The table lists the density of states near the Fermi level and change in volume per atom of 9 phosphorus-doped crystals. All values were calculated with r2SCAN+rVV10 in the unnamed code.

| crystal | crystal structure | defect | DOS within 0.4 eV of the Fermi level (states/eV per atom) | change in volume (%) |
|---|---|---|---|---|
| SiSnTe | P4/nmm | P-doped, cell of 24 atoms | 0.38 | -2.1 |
| Hf3WSe8 | Pmm2 | P-doped, cell of 24 atoms | 0.36 | -1.5 |
| Ti2Te2C | I4/mmm | P-doped, cell of 25 atoms | 0.53 | -1.2 |
| TaS2 | R3m | P-doped, cell of 24 atoms | 0.48 | -0.5 |
| MgB2 | P6/mmm | P-doped, cell of 72 atoms | 0.20 | 1.4 |
| ZrHf2Ta3N6 | P3m1 | P-doped, cell of 48 atoms | 0.28 | 2.2 |
| Co2B | I4/mcm | P-doped, cell of 24 atoms | 0.70 | 2.8 |
| Si2GeSnC2 | P3m1 | P-doped, cell of 36 atoms | 0.13 | 2.9 |
| Ti2AlN | P6_3/mmc | P-doped, cell of 32 atoms | 0.43 | 3.6 |

P-doped Ti2AlN has the largest change in volume per atom of the table, 3.6 %. P-doped SiSnTe has the smallest, -2.1 %. A crystal's density of states near the Fermi level gives no clear hint of its change in volume per atom in this set.